Table of density of states near the Fermi level and maximum atomic spin moment for films with (0001) faces

Below are density of states near the Fermi level and maximum atomic spin moment for 12 films with (0001) faces. All numbers come from PBEsol calculations run in VASP.

| crystal | crystal structure | film | DOS within 0.2 eV of the Fermi level (states/eV per atom) | max. spin moment of an atom (μB) |
|---|---|---|---|---|
| FeRu2(0001) | – | 13 Å, Fe at the surface | 1.375 | 2.550 |
| Fe3Sn(0001) | P6_3/mmc | 4.3 Å | 1.128 | 2.450 |
| GaFe3(0001) | P6_3/mmc | 6.2 Å | 1.048 | 2.359 |
| Fe3Ge(0001) | P6_3/mmc | 8.3 Å | 0.797 | 2.261 |
| Pr(0001) | – | 8 Å, Pr at the surface | 6.135 | 2.040 |
| Co2Ni3(0001) | – | 10 Å, Co at the surface | 1.390 | 1.753 |
| Co2Pd(0001) | – | 12 Å, Pd at the surface | 0.891 | 1.742 |
| Co(0001) | P6_3/mmc | 4.0 Å | 0.765 | 1.663 |
| NiPt2(0001) | CdI2 type | 19.4 Å | 1.507 | 0.903 |
| Ni(0001) | hcp | 6.0 Å | 2.043 | 0.697 |
| Ti6InPb(0001) | – | 10 Å, In at the surface | 1.311 | 0.502 |
| Ti6SnPb(0001) | – | 10 Å, Sn at the surface | 1.268 | 0.427 |

The maximum atomic spin moment and the density of states near the Fermi level do not follow each other in any clear way here. Of all entries, Pr(0001) has the highest density of states near the Fermi level (6.135 states/eV per atom) and Co(0001) the lowest (0.765 states/eV per atom).